# Table of density, band gap and effective electron mass for crystals of space group R-3m that contain oxygen

Below are 7 crystals of space group R-3m that contain oxygen. For each, the table gives density, band gap and effective electron mass as calculated with r2SCAN+rVV10 in the unnamed code.

| crystal | density (g/cm³) | band gap (eV) | electron mass (mₑ) |
|---|---|---|---|
| AgAu3O2 | 11.594 | 1.12 | 0.71 |
| Cs2Ge2O3 | 4.747 | 1.37 | 0.35 |
| InCuO2 | 6.453 | 0.69 | 0.51 |
| Cs2Pb2O3 | 6.552 | 1.48 | 0.32 |
| Cu3AgO2 | 6.595 | 0.93 | 0.87 |
| Tl2O | 10.402 | 0.79 | 0.17 |
| Cs2Sn2O3 | 5.161 | 1.14 | 0.30 |

No clear trend connects effective electron mass with density for these crystals. The mean effective electron mass is 0.32 mₑ over the 3 crystals that contain caesium. Over the others it is 0.56 mₑ.